## Calculated defect formation energy, outward shift of the neighbours and density of states near the Fermi level for point defects in crystals that contain niobium

For 10 point defects in crystals that contain niobium, the defect formation energy, outward shift of the neighbours and density of states near the Fermi level were calculated with r2SCAN using the unnamed plane-wave code, and the results are given below.

| crystal | crystal structure | defect | defect formation energy (eV) | mean outward shift of neighbours (Å) | DOS within 0.4 eV of the Fermi level (states/eV per atom) |
|---|---|---|---|---|---|
| TaNbN2 | P-6m2 | Nb-on-Ta antisite, cell of 48 atoms | -0.157 | 0.015 | 0.164 |
| Ta5NbN3 | Cm | Nb-on-Ta antisite (site 3 of 3), cell of 27 atoms | -0.051 | 0.013 | 0.348 |
| TiNb3C2N2 | P-6m2 | C vacancy, cell of 31 atoms | 1.141 | 0.033 | 0.440 |
| Hf3Nb2C5 | R-3m | C vacancy (site 2 of 3), cell of 29 atoms | 1.358 | 0.091 | 0.277 |
| Nb15In | Pm-3m | Nb vacancy (site 2 of 4), cell of 31 atoms | 2.581 | -0.113 | 1.047 |
| Nb2GaC | P6_3/mmc | Ga-on-Nb antisite, cell of 32 atoms | 3.200 | -0.021 | 0.381 |
| Nb3Ru | P4/mmm | Nb vacancy (next to 4 Nb and 4 Ru), cell of 31 atoms | 3.413 | -0.007 | 0.717 |
| Ti2NbSi2 | P4/mbm | Nb vacancy, cell of 29 atoms | 3.663 | -0.035 | 0.569 |
| Nb2AsP | Imm2 | As-on-Nb antisite (next to 2 As and 4 P), cell of 36 atoms | 4.115 | 0.056 | 0.356 |
| Nb3WSi8 | Immm | Nb vacancy (site 2 of 2), cell of 35 atoms | 5.169 | 0.011 | 0.369 |

As a tendency, the density of states near the Fermi level decreases as the outward shift of the neighbours increases, so crystals with a larger outward shift of the neighbours mostly show a lower density of states near the Fermi level. The tendency does not hold for the C vacancy in TiNb3C2N2 and the Nb-on-Ta antisite in Ta5NbN3. Although the outward shift of the neighbours of the C vacancy in TiNb3C2N2 is larger (0.033 Å against 0.013 Å), its density of states near the Fermi level is higher (0.440 states/eV per atom against 0.348 states/eV per atom). The tendency also fails for the As-on-Nb antisite in Nb2AsP and the Nb-on-Ta antisite in TaNbN2. Although the As-on-Nb antisite in Nb2AsP has the larger outward shift of the neighbours, 0.056 Å against 0.015 Å for the Nb-on-Ta antisite in TaNbN2, its density of states near the Fermi level of 0.356 states/eV per atom is higher than that of the Nb-on-Ta antisite in TaNbN2, which is 0.164 states/eV per atom. The C vacancy in Hf3Nb2C5 has the largest outward shift of the neighbours in the table, 0.091 Å, and the Nb vacancy in Nb15In has the smallest, -0.113 Å. Each defect is neutral, and its energy is calculated for atoms exchanged with the pure elements.